Crystals that contain indium: calculated density of states near the Fermi level and Fermi velocity

We report the density of states near the Fermi level and Fermi velocity of 10 crystals that contain indium, calculated at the PBE level with GPAW. The geometries used here come from earlier relaxations with PBEsol. Mean atomic masses are taken from the chemical formulas rather than from the calculations.

```
crystal                DOS within 0.2 eV of the Fermi level (states/eV per atom)  mean Fermi velocity (×10⁵ m/s)  mean atomic mass (u)
GaInAsN (P3m1)                                                              0.10                           4.458                 68.37
InBAsP (Pmm2)                                                               0.26                           4.965                 57.88
InPS2 (P-6m2)                                                               0.30                           6.801                 52.48
ScInCu2 (Heusler)                                                           0.36                           5.997                 71.72
GaInPt (half-Heusler)                                                       0.38                          10.845                126.54
ZnInNiBi (P3m1)                                                             0.39                           8.134                111.97
InAgSn (Imm2)                                                               0.39                          11.018                113.80
AlInSbAs (Pmm2)                                                             0.40                           9.340                 84.62
InSi (I-4m2)                                                                0.47                          10.310                 71.45
In2SbP (P4/mmm)                                                             0.57                           7.446                 95.59
```

In2SbP shows the highest density of states near the Fermi level in the table, at 0.57 states/eV per atom, while GaInAsN shows the lowest, at 0.10 states/eV per atom. Crystals with a higher Fermi velocity tend to have a higher density of states near the Fermi level as well.

For GaInPt and In2SbP the pattern is reversed: GaInPt leads in Fermi velocity (10.845 ×10⁵ m/s against 7.446 ×10⁵ m/s), yet its density of states near the Fermi level is lower (0.38 states/eV per atom against 0.57 states/eV per atom). The 3 crystals that contain arsenic have a mean density of states near the Fermi level of 0.25 states/eV per atom, compared with 0.41 states/eV per atom for the rest.